**Electron affinity and minimum direct gap for a set of single layers**

This table holds 10 single layers. Each row gives the electron affinity and minimum direct gap, calculated with LDA in GPAW. Before these calculations we relax all structures with rVV10.

```
crystal	electron affinity (eV)	minimum direct gap (eV)
InBiI2Br4	4.55	2.153
HfIn2Se3	3.90	0.566
GeS	3.63	1.804
SnO	3.19	2.833
GeSe	3.78	1.186
Ge3SnI8	3.85	2.436
BN	1.62	4.522
SnSb2Te4	4.66	0.764
Al2Ge2Se5	5.42	0.971
WMoTe4	4.05	1.008
```

At the top of the electron affinity scale stands Al2Ge2Se5, with 5.42 eV. At the bottom stands BN, with 1.62 eV. The minimum direct gap and the electron affinity tend to move in opposite directions. A larger minimum direct gap usually goes with a smaller electron affinity. HfIn2Se3 has a minimum direct gap of 0.566 eV and an electron affinity of 3.90 eV. InBiI2Br4 has a larger minimum direct gap, 2.153 eV. Its electron affinity, 4.55 eV, is nonetheless larger. This pair goes against the trend. Ge3SnI8 and GeS also break the trend. Ge3SnI8 has the larger minimum direct gap, 2.436 eV against 1.804 eV. Yet its electron affinity is larger than that of GeS, 3.85 eV against 3.63 eV.